### Crystals of four elements: mean nearest-neighbour distance, minimum direct gap and maximum zone-centre phonon frequency without LO shift

For 6 crystals of four elements, the mean nearest-neighbour distance, minimum direct gap and maximum zone-centre phonon frequency without LO shift given here were computed at the r2SCAN level using VASP 6.6.1. Of the quantities listed, the mean atomic mass is the one determined by the formula and not by the calculations.

\begin{tabular}{lrrrrr}
\hline
crystal & structure & mean nearest-neighbour distance (Å) & minimum direct gap (eV) & max. phonon at Γ, no LO shift (cm⁻¹) & mean atomic mass (u) \\
\hline
Ca2TiSnO6 & Pmm2 & 2.03 & 3.6 & 803.86 & 34.27 \\
KAs4BrO6 & P6/mmm & 2.07 & 3.8 & 813.07 & 42.89 \\
InBAsP & Pmn2\_1 & 2.13 & 0.5 & 679.69 & 57.88 \\
AlInSbP & Pmm2 & 2.53 & 0.6 & 363.99 & 73.63 \\
HgPbTeSe & P3m1 & 2.84 & 0.5 & 144.33 & 153.59 \\
MgZrInIr & F-43m & 2.86 & 1.5 & 293.23 & 105.64 \\
\hline
\end{tabular}

Crystals with a higher mean atomic mass tend to have a larger mean nearest-neighbour distance as well, although the trend is not without exceptions. The trend does not hold for HgPbTeSe and MgZrInIr. Although the mean atomic mass of HgPbTeSe is higher (153.59 u compared with 105.64 u), its mean nearest-neighbour distance of 2.84 Å is smaller than the 2.86 Å of MgZrInIr. The mean nearest-neighbour distances range from 2.03 Å for Ca2TiSnO6 to 2.86 Å for MgZrInIr.